# A look at maximum shift of a host atom and defect formation energy in hydrogen interstitials in crystals that contain oxygen

For 8 hydrogen interstitials in crystals that contain oxygen, we calculated the maximum shift of a host atom and defect formation energy with MACE-MPA-0, using MACE, and gathered the results in the table.

```
crystal     crystal structure                            defect  max. shift of a host atom (Å)  defect formation energy (eV)
NbO2                   I4_1/a  H interstitial, cell of 25 atoms                           0.36                          0.64
ZnHgSeSO8                  Pm  H interstitial, cell of 25 atoms                           0.72                         -0.77
Mg2Zn2CdO5                R3m  H interstitial, cell of 31 atoms                           0.35                          0.11
ZrHfTiGeO8                I-4  H interstitial, cell of 25 atoms                           0.30                          0.24
Ir3SnO8                  P2/m  H interstitial, cell of 25 atoms                           0.27                         -0.24
IrO2                 P4_2/mnm  H interstitial, cell of 25 atoms                           0.27                         -0.22
TiNbRu2O8                Cmmm  H interstitial, cell of 25 atoms                           0.32                         -0.70
ScAsO4               I4_1/amd  H interstitial, cell of 37 atoms                           0.46                         -0.23
```

In this set, the maximum shift of a host atom does not follow the defect formation energy in any obvious way.

Defect energies here describe neutral defects, where atoms are exchanged with the pure elements.